Below are volume per atom and effective hole mass of 7 crystals of space group I4/mmm. None of the values is measured. They were computed in SIESTA with LDA.

| crystal | volume per atom (Å³) | hole mass (mₑ) |
|---|---|---|
| C | 5.95 | 0.5 |
| Li2MgNb2O7 | 11.14 | 1.8 |
| Mg3Ga2Cl2O5 | 12.68 | 1.3 |
| Ca3Ga2Cl2O5 | 13.44 | 1.4 |
| Sr3Ga2Cl2O5 | 14.57 | 1.5 |
| Ba3In2O5F2 | 16.09 | 0.8 |
| Ba3Y2O5F2 | 17.26 | 1.1 |

No crystal here exceeds Li2MgNb2O7 in effective hole mass, at 1.8 mₑ. None falls below C, at 0.5 mₑ. In this set, the volume per atom does not follow the effective hole mass in any clear way. One element steps down its group in the series Mg3Ga2Cl2O5 1.3 mₑ, Ca3Ga2Cl2O5 1.4 mₑ, Sr3Ga2Cl2O5 1.5 mₑ. Each step raises the effective hole mass. Volumes from LDA tend to be slightly too small. The densities are then slightly too high.